## Density and volume per atom of crystals of space group I4/mmm that contain silver, computed values

Listed here are 13 crystals of space group I4/mmm that contain silver together with their density and volume per atom, which were computed with LDA using SIESTA 5.4.2. The column of mean atomic masses is taken from the formulas and does not come from the calculations.

```
crystal         density (g/cm³)  volume per atom (Å³)  mean atomic mass (u)
Ag2PdH4                   7.895                  9.80                 46.60
Li3Ag2F5                  5.542                  9.93                 33.16
Ni8Cu2Ag2Sn3Sb           10.117                 13.24                 80.64
Ni8Cu2Ag2SnSb3           10.101                 13.32                 81.02
Ti2Ag                     7.032                 16.03                 67.87
Al3Ag                     4.884                 16.05                 47.20
ScAg2                     8.381                 17.22                 86.90
In2AgAu11Sn2             15.934                 17.86                171.35
SrAg2Si2                  6.241                 19.13                 71.91
Hf2Ag                    13.436                 19.15                154.95
Zr2Ag                     8.070                 19.91                 96.77
Ag2Se                     8.121                 20.09                 98.24
In3Ag                     8.587                 21.87                113.08
```

At one end of the range stands In3Ag, whose volume per atom of 21.87 Å³ is the largest in the table, and at the other end Ag2PdH4, with 9.80 Å³. In general, a higher mean atomic mass goes along with a larger volume per atom in this set. This is not without exceptions. Ni8Cu2Ag2Sn3Sb, whose mean atomic mass of 80.64 u is higher than that of Al3Ag (47.20 u), has a volume per atom of 13.24 Å³, which is smaller than the 16.05 Å³ of Al3Ag. Ag2PdH4 and Al3Ag nearly match in mean atomic mass, at 46.60 u and 47.20 u, but not in volume per atom, where they give 9.80 Å³ and 16.05 Å³.